# Computed electron affinity, band gap and ionisation energy for films with (11-20) faces

All values in the table were calculated with HSE06 in VASP and give the electron affinity, band gap and ionisation energy of 10 films with (11-20) faces. The structures had been relaxed with r2SCAN before these calculations.

| crystal | crystal structure | film | electron affinity (eV) | band gap (eV) | ionisation energy (eV) |
|---|---|---|---|---|---|
| ScAlN2(11-20) | R3m | 6.6 Å | 2.0 | 3.0 | 4.930 |
| BaAgAs(11-20) | P6_3/mmc | 4.6 Å | 2.4 | 1.3 | 3.714 |
| Cd2TeS(11-20) | R3m | 8.7 Å | 3.8 | 2.2 | 6.061 |
| MgZnO2(11-20) | R3m | 8.1 Å | 3.0 | 3.6 | 6.596 |
| Ga4BSb2As3(11-20) | R3m | 6.0 Å | 4.7 | 0.5 | 5.238 |
| GaHgSbTe(11-20) | R3m | 11.1 Å | 3.9 | 1.2 | 5.147 |
| Al3BiSbAs(11-20) | P3m1 | 8.6 Å | 3.8 | 1.3 | 5.135 |
| B3AsP2(11-20) | P3m1 | 8.1 Å | 4.7 | 1.3 | 6.026 |
| MgO(11-20) | wurtzite | 8.3 Å | 2.1 | 4.6 | 6.657 |
| Li5NCl2(11-20) | R-3m | 9.0 Å | 1.6 | 2.5 | 4.133 |

Among these crystals, MgO(11-20) has the largest band gap, at 4.6 eV, and Ga4BSb2As3(11-20) the smallest band gap, at 0.5 eV. A larger electron affinity mostly goes with a smaller band gap.

One exception is Cd2TeS(11-20), whose electron affinity (3.8 eV) is larger than that of BaAgAs(11-20) (2.4 eV) while its band gap (2.2 eV) is larger than that of BaAgAs(11-20) (1.3 eV). Averaged over the 4 crystals that contain arsenic, the band gap is 1.1 eV. The remaining crystals average 2.9 eV.